### Density, formation energy and volume per atom of crystals of three elements

Using VASP 6.6.1 with PBEsol, the density, formation energy and volume per atom were calculated for 17 crystals of three elements. The table below shows what came out. The mean atomic mass in the table comes from the formula of each crystal, not from the calculations.

| crystal | density (g/cm³) | formation energy (eV/atom) | mean atomic mass (u) | volume per atom (Å³) |
|---|---|---|---|---|
| Ta4CoNi (P4/mmm) | 13.77 | 0.314 | 140.2 | 16.9 |
| InAu4P (F-43m) | 13.64 | 0.226 | 155.6 | 18.9 |
| Cr6PdIr (P-6m2) | 10.48 | 0.146 | 76.3 | 12.1 |
| In4Ni3Au (P3m1) | 9.84 | 0.123 | 104.0 | 17.6 |
| CoNi3Pd2 (C2) | 10.34 | 0.084 | 74.6 | 12.0 |
| Cu3SbS3 (R3c) | 5.40 | −0.210 | 58.4 | 18.0 |
| Co4SiGe (P-6m2) | 8.70 | −0.309 | 56.1 | 10.7 |
| CaSc2Ge2 (P4mm) | 3.11 | −0.416 | 55.0 | 29.3 |
| MgGa2Te4 (I-4) | 5.09 | −0.433 | 96.3 | 31.4 |
| LiGaSe2 (R3m) | 4.25 | −0.778 | 58.7 | 22.9 |
| Nb2AsP (Pmn2_1) | 7.42 | −0.923 | 72.9 | 16.3 |
| ZrHfN (Pm) | 10.21 | −1.405 | 94.6 | 15.4 |
| Li2FeO4 (Cmcm) | 3.02 | −1.462 | 19.1 | 10.5 |
| K2HgF4 (I4/mmm) | 4.31 | −2.161 | 50.7 | 19.5 |
| NaYO2 (P6_3/mmc) | 3.57 | −2.695 | 36.0 | 16.7 |
| TiAlO3 (R3c) | 4.31 | −2.953 | 24.6 | 9.5 |
| CsAlF4 (I-4m2) | 3.41 | −3.278 | 39.3 | 19.1 |

Sorting the crystals by mean atomic mass does not bring any order into the volume per atom. In this table, the two properties are not clearly related. Among these crystals, the volume per atom is largest for MgGa2Te4, where it reaches 31.4 Å³. It is smallest for TiAlO3, at 9.5 Å³. We can split the table into two groups. The 3 crystals that contain oxygen have an average volume per atom of 12.2 Å³, and the other crystals average 18.6 Å³. Looking only at the mean atomic mass, we could hardly tell MgGa2Te4 (96.3 u) from ZrHfN (94.6 u). Their volume per atom, however, is clearly different, with 31.4 Å³ for MgGa2Te4 and 15.4 Å³ for ZrHfN.